A table of crystals that contain caesium and their bulk modulus, minimum optical phonon frequency and elastic constant C11

UPET was used to compute the bulk modulus, minimum optical phonon frequency and elastic constant C11 of 13 crystals that contain caesium with PET-OMat-S+D3(BJ). The table collects the results.

```
crystal       structure  bulk modulus (GPa)  min. optical phonon at Γ (cm⁻¹)  C11 (GPa)
Cs4CdAsP            R3m               13.02                               35         22
Cs2SnPbBr6         P4/m               20.61                              -29         26
Cs2SnPbCl6         P4/m               22.81                              -68         29
CsPt2Te3           R-3m               24.46                               37         66
Cs5SrCaP3         I-4m2               21.13                               35         34
Cs2BrCl            R-3m               12.47                               46         20
Cs4MnAs2Cl12       R-3m               16.64                               36         30
CsRbMnH6          F-43m               14.38                               64         22
Cs2SrZnBr6         I4/m               23.50                               22         33
CsCdP            P4/nmm               24.71                               61         58
CsTlICl            P4mm               11.74                               18         22
Cs2ZnPbBr6         I4/m               24.74                               12         33
CsKMnH6           F-43m               14.68                               76         23
```

CsPt2Te3 has the highest elastic constant C11 in the table, at 66 GPa. Cs2BrCl has the lowest, at 20 GPa. As a rule, the elastic constant C11 goes up with the bulk modulus. It is a tendency, not a law. Not every crystal fits. Cs2ZnPbBr6 has a higher bulk modulus than CsPt2Te3, 24.74 GPa against 24.46 GPa. Yet its elastic constant C11 is lower, 33 GPa against 66 GPa. CsCdP and Cs2ZnPbBr6 have nearly the same bulk modulus, 24.71 GPa and 24.74 GPa. Their elastic constant C11 differs clearly, though: 58 GPa against 33 GPa.

Look for negative numbers among the phonon frequencies. Each one stands for an imaginary frequency. Its presence means this form of the crystal is not stable.